## Lattice parameter a and maximum atomic spin moment for a set of crystals with the spinel structure

For 10 crystals with the spinel structure we tabulate the lattice parameter a and maximum atomic spin moment. These are computed results, obtained with PBEsol using GPAW 26.7.0.

```json
[
  {"crystal": "Ni2CuO4", "a (Å)": 8.0967, "max. spin moment of an atom (μB)": 0.320},
  {"crystal": "CaTi2S4", "a (Å)": 10.5957, "max. spin moment of an atom (μB)": 0.623},
  {"crystal": "Fe2HgS4", "a (Å)": 9.8226, "max. spin moment of an atom (μB)": 0.888},
  {"crystal": "V2CuS4", "a (Å)": 9.7377, "max. spin moment of an atom (μB)": 1.317},
  {"crystal": "Fe2CoO4", "a (Å)": 8.0465, "max. spin moment of an atom (μB)": 2.142},
  {"crystal": "Cr2CuSe4", "a (Å)": 10.2291, "max. spin moment of an atom (μB)": 2.600},
  {"crystal": "MgCr2O4", "a (Å)": 8.3400, "max. spin moment of an atom (μB)": 2.716},
  {"crystal": "Cr2CoO4", "a (Å)": 8.3047, "max. spin moment of an atom (μB)": 2.735},
  {"crystal": "ZnCr2Se4", "a (Å)": 10.4127, "max. spin moment of an atom (μB)": 2.745},
  {"crystal": "FeCo2O4", "a (Å)": 8.0586, "max. spin moment of an atom (μB)": 3.284}
]
```

Sorting the crystals by lattice parameter a does not bring any clear order to the maximum atomic spin moment. The mean maximum atomic spin moment is 0.943 μB among the 3 crystals that contain sulfur and 2.363 μB among those that do not.